The table below lists the surface energy and mean nearest-neighbour distance I have calculated so far for 8 films with (111) faces, using SevenNet-l3i5 in SevenNet.

```json
[
  {"crystal": "W(111)", "crystal structure": "bcc", "film": "6.4 Å", "surface energy (J/m²)": 4.94, "mean nearest-neighbour distance (Å)": 2.525},
  {"crystal": "Co(111)", "crystal structure": "fcc", "film": "10.2 Å", "surface energy (J/m²)": 2.00, "mean nearest-neighbour distance (Å)": 2.471},
  {"crystal": "Ni3Pt(111)", "crystal structure": "Cu3Au type", "film": "8.4 Å", "surface energy (J/m²)": 1.90, "mean nearest-neighbour distance (Å)": 2.525},
  {"crystal": "Fe3Pt(111)", "crystal structure": "Cu3Au type", "film": "8.5 Å", "surface energy (J/m²)": 1.58, "mean nearest-neighbour distance (Å)": 2.483},
  {"crystal": "VPt3(111)", "crystal structure": "Cu3Au type", "film": "9.0 Å", "surface energy (J/m²)": 1.47, "mean nearest-neighbour distance (Å)": 2.653},
  {"crystal": "Cu(111)", "crystal structure": "fcc", "film": "6.2 Å", "surface energy (J/m²)": 1.31, "mean nearest-neighbour distance (Å)": 2.541},
  {"crystal": "Mg2Sn(111)", "crystal structure": "antifluorite", "film": "11.7 Å", "surface energy (J/m²)": 0.36, "mean nearest-neighbour distance (Å)": 2.905},
  {"crystal": "Sr3Ca(111)", "crystal structure": "Cu3Au type", "film": "3.4 Å", "surface energy (J/m²)": 0.24, "mean nearest-neighbour distance (Å)": 4.169}
]
```

On the whole, a lower surface energy is mostly found in the crystals whose mean nearest-neighbour distance is larger. I note an exception in W(111) compared with Fe3Pt(111): its mean nearest-neighbour distance is larger (2.525 Å versus 2.483 Å), while its surface energy is higher (4.94 J/m² versus 1.58 J/m²). The surface energy ranges from 0.24 J/m² for Sr3Ca(111) to 4.94 J/m² for W(111). Although W(111) (2.525 Å) and Cu(111) (2.541 Å) are nearly equal in mean nearest-neighbour distance, they differ clearly in surface energy, with 4.94 J/m² and 1.31 J/m² respectively.